Using VASP 6.6.1 with r2SCAN, the volume per atom and effective electron mass were calculated for 9 crystals of space group Fm-3m, and the results are collected below.

```
crystal	volume per atom (Å³)	electron mass (mₑ)
Na2NbBiO6	13.081	0.268
Cs2TeBr6	37.585	0.457
LaAl2BiO6	10.724	0.264
Ca6GeO8	13.963	0.417
ScTaSn2O6	13.365	0.267
Ba2BiSbO6	15.796	0.328
Cs2TaNbO6	13.983	0.433
BaCaLi2H6	11.194	0.446
SnF3	20.628	0.495
```

The largest effective electron mass in the table belongs to SnF3 (0.495 mₑ). The smallest belongs to LaAl2BiO6 (0.264 mₑ). A larger effective electron mass is, for the most part, accompanied by a larger volume per atom. BaCaLi2H6 and Ba2BiSbO6 run against this tendency. The effective electron mass of BaCaLi2H6 is larger (0.446 mₑ against 0.328 mₑ), yet its volume per atom is smaller (11.194 Å³ against 15.796 Å³).